Point defects in crystals that contain carbon, calculated distance to the site's neighbours and change in volume per atom

We calculated distance to the site's neighbours and change in volume per atom for 15 point defects in crystals that contain carbon with PET-OMat-S. UPET 0.3.1 was used for all runs. The results are listed below.

```
crystal,crystal structure,defect,mean distance to neighbours (Å),change in volume (%)
Ti2Si3C5,R3m,20% N,1.94,-1.68
TaNbC,P3m1,11.1% V,2.11,-1.14
Al4C3,R-3m,"N-doped, cell of 28 atoms",2.05,-0.99
In2CS,R3m,"Ga-doped, cell of 52 atoms",1.97,-0.85
Hf2TiCN2,P3m1,8.33% Zr,2.30,0.23
SiC7,P-42m,"As-doped, −1% biaxial strain in the (001) plane, cell of 32 atoms",1.80,0.31
HfTa3C4,Pm-3m,"B-doped, cell of 32 atoms",2.27,0.52
HfMoC,P31m,"B-doped, cell of 27 atoms",2.25,0.74
Ti4AlGeC2,P-6m2,"Cd-doped, −1.2% biaxial strain in the (0001) plane, cell of 32 atoms",2.99,0.90
Si4GeC3,Pm,"Ga-doped, cell of 32 atoms",2.14,0.98
Si3C,R3m,25% B,2.03,1.28
MgCN2,R-3m,"Ag-doped, cell of 64 atoms",2.44,1.50
Si2Ge9C,P3m1,"Sn-doped, cell of 36 atoms",2.60,1.93
VMnAlC,P-6m2,25% Sn,2.86,3.33
TaNbC2,P-6m2,12.5% P,2.43,5.80
```

Crystals with a larger distance to the site's neighbours mostly have a larger change in volume per atom as well. Hf2TiCN2 with 8.33% Zr and Si3C with 25% B go against this tendency. Hf2TiCN2 with 8.33% Zr has the larger distance to the site's neighbours of the two (2.30 Å against 2.03 Å). Yet its change in volume per atom is smaller: 0.23 % against 1.28 %. The same happens for TaNbC with 11.1% V and As-doped SiC7. Of the two, TaNbC with 11.1% V has the larger distance to the site's neighbours (2.11 Å vs. 1.80 Å). Its change in volume per atom is still smaller (−1.14 % vs. 0.31 %). TaNbC2 with 12.5% P and Ti2Si3C5 with 20% N mark the two ends of the change in volume per atom range. The value is 5.80 % for TaNbC2 with 12.5% P and −1.68 % for Ti2Si3C5 with 20% N. Ag-doped MgCN2 and TaNbC2 with 12.5% P are close in distance to the site's neighbours (2.44 Å, 2.43 Å) but not in change in volume per atom (1.50 %, 5.80 %).